For 11 crystals that contain lithium, density and shear modulus were calculated with MACE-MPA-0 using MACE 0.3.16. The results are listed below.

```
crystal             density (g/cm³)  shear modulus (GPa)
LiCrAsCl (P3m1)                 3.8                18.47
Li2TaOsO6 (R3)                  7.5                73.99
Li6BiSb (Pmmn)                  4.2                25.31
LiTi2Te4 (spinel)               5.2                11.93
Li2VBiO6 (P4/m)                 5.2                58.10
LiRu2W (Heusler)               11.8                95.42
NaLiFe2P2 (P4mm)                3.7                36.67
RbLiTa2O6 (Pmm2)                6.9                75.59
LiSbTe2 (R-3m)                  5.6                17.08
NaLiSc2Hf4O12 (Pm)              7.1                89.59
LiAl2FeNi2 (Pm)                 5.4                50.03
```

Crystals with a higher density mostly have a higher shear modulus as well. An exception: LiTi2Te4 has a density of 5.2 g/cm³ against 3.7 g/cm³ for NaLiFe2P2, so the higher value, but a shear modulus of 11.93 GPa against 36.67 GPa, which is lower.

Another exception: LiSbTe2 has a higher density than Li2VBiO6 (5.6 g/cm³ versus 5.2 g/cm³), while its shear modulus is lower (17.08 GPa versus 58.10 GPa). The highest shear modulus in the table belongs to LiRu2W at 95.42 GPa, the lowest to LiTi2Te4 at 11.93 GPa.